For 8 crystals of three elements, the density, formation energy and mean nearest-neighbour distance were calculated with r2SCAN+rVV10. The calculations were run in the unnamed plane-wave code, and the results are collected in the table below. The column of mean atomic masses is derived from the formula, not from the calculations.

```
crystal           density (g/cm³)  mean atomic mass (u)  formation energy (eV/atom)  mean nearest-neighbour distance (Å)
Bi2Te2Se (R-3m)               7.6                   150                       -0.34                                3.053
TiMo3S8 (P-6m2)               4.5                    49                       -1.15                                2.409
TaCrC2 (P4/mmm)              10.4                    64                       -0.37                                2.161
Lu2Hf2O7 (Fd-3m)              9.9                    74                       -3.82                                2.106
Mo2S3O3 (Cmm2)                3.2                    42                       -1.07                                1.973
NiAuF6 (P3)                   6.4                    46                       -1.50                                1.940
AlGa3O6 (R3)                  5.9                    33                       -2.44                                1.897
B2AsN (P-6m2)                 3.4                    28                        0.63                                1.750
```

The formation energy ranges from -3.82 eV/atom for Lu2Hf2O7 to 0.63 eV/atom for B2AsN. Knowing the formation energy of a crystal in this table says little about its density. Among the 3 entries that contain oxygen, the mean formation energy is -2.44 eV/atom. Among the other entries, it is -0.55 eV/atom.